Listed below are the band gap and effective electron mass of 9 crystals that contain oxygen, as calculated with rev-vdW-DF2 using VASP. The crystal structures were relaxed beforehand with PBEsol. The column for the mean atomic mass contains no calculated results, since this quantity is determined by the formula.

```json
[
  {"crystal": "Ag2H6SeSO10 (P1)", "mean atomic mass (u)": 25, "band gap (eV)": 1.56, "electron mass (mₑ)": 0.59},
  {"crystal": "SiSnN2O (Cc)", "mean atomic mass (u)": 38, "band gap (eV)": 2.27, "electron mass (mₑ)": 0.40},
  {"crystal": "Sr2HfTiO6 (Pmm2)", "mean atomic mass (u)": 50, "band gap (eV)": 2.50, "electron mass (mₑ)": 1.95},
  {"crystal": "ZrSiN2O (Cc)", "mean atomic mass (u)": 33, "band gap (eV)": 3.40, "electron mass (mₑ)": 2.44},
  {"crystal": "HfSiN2O (Cc)", "mean atomic mass (u)": 50, "band gap (eV)": 3.55, "electron mass (mₑ)": 0.52},
  {"crystal": "ZrO2 (P2_1/c)", "mean atomic mass (u)": 41, "band gap (eV)": 3.64, "electron mass (mₑ)": 1.46},
  {"crystal": "Ba2LaSbO6 (C2/m)", "mean atomic mass (u)": 63, "band gap (eV)": 3.96, "electron mass (mₑ)": 0.60},
  {"crystal": "Na2H6SeSO10 (P1)", "mean atomic mass (u)": 16, "band gap (eV)": 3.99, "electron mass (mₑ)": 0.85},
  {"crystal": "Sr2ZrSnO6 (I4/m)", "mean atomic mass (u)": 48, "band gap (eV)": 4.16, "electron mass (mₑ)": 0.52}
]
```

Of the crystals listed, ZrSiN2O has the largest effective electron mass (2.44 mₑ) and SiSnN2O the smallest effective electron mass (0.40 mₑ). When the crystals are compared by effective electron mass, no consistent trend in the mean atomic mass is observed. A similar effective electron mass does not imply a similar mean atomic mass, as the comparison of Ag2H6SeSO10 (0.59 mₑ, 25 u) with Ba2LaSbO6 (0.60 mₑ, 63 u) shows. No conclusion about the synthesis of all of these crystals can be drawn from calculations of this type, and some of them have been described only on paper.